For 10 crystals that contain phosphorus, the following table gives the effective hole mass, effective electron mass and minimum direct gap as calculated with PBE in GPAW. The crystal structures had been relaxed beforehand with LDA. The mean atomic mass is included for reference and follows from the formula alone.

| crystal | hole mass (mₑ) | electron mass (mₑ) | minimum direct gap (eV) | mean atomic mass (u) |
|---|---|---|---|---|
| Al4AsP3 (Amm2) | 0.31 | 0.30 | 1.42 | 34.47 |
| Sr3P2O8 (R-3m) | 1.94 | 0.46 | 6.12 | 34.83 |
| B3SbAsP (P3m1) | 0.25 | 0.33 | 1.53 | 43.35 |
| Al3SbAsP (P3m1) | 0.26 | 0.34 | 0.74 | 51.43 |
| Ga4AsP3 (Amm2) | 0.19 | 0.33 | 1.47 | 55.84 |
| B6Sb5P (P3m1) | 0.23 | 0.36 | 0.69 | 58.72 |
| K5AuAsP (P6_3mc) | 1.98 | 0.29 | 0.79 | 62.29 |
| GaIn5P6 (Pm) | 0.16 | 0.07 | 0.82 | 69.14 |
| Ga2In4As3P3 (Cm) | 0.09 | 0.04 | 0.43 | 76.37 |
| In4AsP3 (Amm2) | 0.11 | 0.05 | 0.55 | 78.39 |

Of all the crystals in the table, Sr3P2O8 has the largest minimum direct gap at 6.12 eV, while Ga2In4As3P3 has the smallest minimum direct gap at 0.43 eV. A higher mean atomic mass mostly goes with a smaller minimum direct gap in this table, although the trend is not strict. B3SbAsP goes against this: its mean atomic mass is higher than that of Al4AsP3 (43.35 u against 34.47 u), yet its minimum direct gap is larger (1.53 eV against 1.42 eV). GaIn5P6 and Al3SbAsP also go against the trend: GaIn5P6 has the higher mean atomic mass (69.14 u against 51.43 u), yet its minimum direct gap of 0.82 eV is larger than the 0.74 eV of Al3SbAsP. Swapping one element for the next heavier one in its group does not change the minimum direct gap consistently, as this series shows: Al4AsP3 1.42 eV, Ga4AsP3 1.47 eV, In4AsP3 0.55 eV. With mean atomic mass values of 34.47 u and 34.83 u, Al4AsP3 and Sr3P2O8 are hard to tell apart, but their minimum direct gap of 1.42 eV and 6.12 eV sets them clearly apart.